This table collects 11 crystals of space group P3m1. Their maximum zone-centre phonon frequency without LO shift and elastic constant C12 were calculated with UPET 0.3.1 at the PET-OMAD-S level.

| crystal | max. phonon at Γ, no LO shift (cm⁻¹) | C12 (GPa) |
|---|---|---|
| YSc2Al3N6 | 722.8 | 130.5 |
| GaB2SbP2 | 717.6 | 61.2 |
| Al3PN2 | 716.0 | 86.6 |
| HfSiGeC | 638.7 | 125.7 |
| BeGeBi2 | 444.6 | 34.1 |
| AlAgS2 | 440.6 | 57.3 |
| Ga6As5P | 350.6 | 40.3 |
| Hg3Te2S | 238.7 | 33.2 |
| BaSrHgP2 | 238.1 | 38.6 |
| Ga2In4Sb5As | 228.7 | 32.4 |
| Ge2SnPb3 | 196.7 | 28.2 |

The maximum zone-centre phonon frequency without LO shift spans from 196.7 cm⁻¹ for Ge2SnPb3 up to 722.8 cm⁻¹ for YSc2Al3N6. Crystals with a higher elastic constant C12 tend to have a higher maximum zone-centre phonon frequency without LO shift as well, though not in every case.

An example that goes the other way: the elastic constant C12 of HfSiGeC (125.7 GPa) is higher than that of GaB2SbP2 (61.2 GPa), and still HfSiGeC has a lower maximum zone-centre phonon frequency without LO shift, 638.7 cm⁻¹ compared with 717.6 cm⁻¹. Ga6As5P and BeGeBi2 form another exception. The elastic constant C12 of Ga6As5P is 40.3 GPa and that of BeGeBi2 is 34.1 GPa, so Ga6As5P has the higher elastic constant C12 of the two. Its maximum zone-centre phonon frequency without LO shift, however, is lower: 350.6 cm⁻¹ for Ga6As5P against 444.6 cm⁻¹ for BeGeBi2. Grouping the rows helps here: the crystals that contain aluminium, 3 in all, have a mean maximum zone-centre phonon frequency without LO shift of 626.5 cm⁻¹, and the others have a mean of 381.7 cm⁻¹.